# Density, elastic constant C44 and band gap of crystals that contain zirconium

Calculated values of the density, elastic constant C44 and band gap are reported for 9 crystals that contain zirconium. SIESTA was used throughout, with optB88-vdW as the method.

| crystal | structure | density (g/cm³) | C44 (GPa) | band gap (eV) |
|---|---|---|---|---|
| ZrN | rock salt | 7.15 | 112 | 0.000 |
| ZrHfN2 | P4/mmm | 10.30 | 115 | 0.000 |
| ZrTiN2 | P4/mmm | 6.27 | 133 | 0.000 |
| ZrSeS | P3m1 | 4.58 | 12 | 0.600 |
| ZrS2 | P6_3mc | 3.76 | 7 | 0.841 |
| Ba2ZrPbO6 | Fm-3m | 7.06 | 72 | 1.690 |
| ZrO2 | fluorite | 6.10 | 69 | 3.256 |
| ZrO2 | P4_2/mnm | 5.22 | 89 | 3.434 |
| ZrO2 | P4_2/nmc | 5.93 | 19 | 3.918 |

The highest elastic constant C44 in the table is found for ZrTiN2 (133 GPa), and the lowest for ZrS2 (7 GPa). On the whole, crystals with a higher density are found to have a higher elastic constant C44.

An exception is found for ZrN and ZrTiN2. The density of ZrN is higher (7.15 g/cm³ against 6.27 g/cm³), yet its elastic constant C44 is lower (112 GPa against 133 GPa). Likewise, ZrO2 (fluorite) has a higher density than ZrO2 (P4_2/mnm) (6.10 g/cm³ and 5.22 g/cm³, respectively), yet the elastic constant C44 of ZrO2 (fluorite) is lower (69 GPa compared with 89 GPa).